Here we look at 9 crystals of two elements. Their elastic constant C12 and Debye temperature were calculated in VASP with LDA, and the table below shows the results.

| crystal | structure | C12 (GPa) | elastic Debye temperature (K) |
|---|---|---|---|
| Cs2Te | antifluorite | 10.4 | 88.15 |
| K2Te | antifluorite | 11.8 | 157.97 |
| AlAs | zinc blende | 57.1 | 386.38 |
| HgS | zinc blende | 61.5 | 165.21 |
| AlB2 | P6/mmm | 90.4 | 1092.82 |
| OsPb | P2_13 | 143.9 | 158.30 |
| AlFe | CsCl type | 151.9 | 651.07 |
| Ni3Pd | Cu3Au type | 197.9 | 460.38 |
| IrO2 | Pa-3 | 264.7 | 546.46 |

There is a general tendency in the table for the Debye temperature to increase as the elastic constant C12 increases. Not every pair follows the trend. Compare Ni3Pd and AlB2: the elastic constant C12 is 197.9 GPa for Ni3Pd and 90.4 GPa for AlB2, while the Debye temperature is 460.38 K and 1092.82 K, so here the Debye temperature is lower for the crystal whose elastic constant C12 is higher.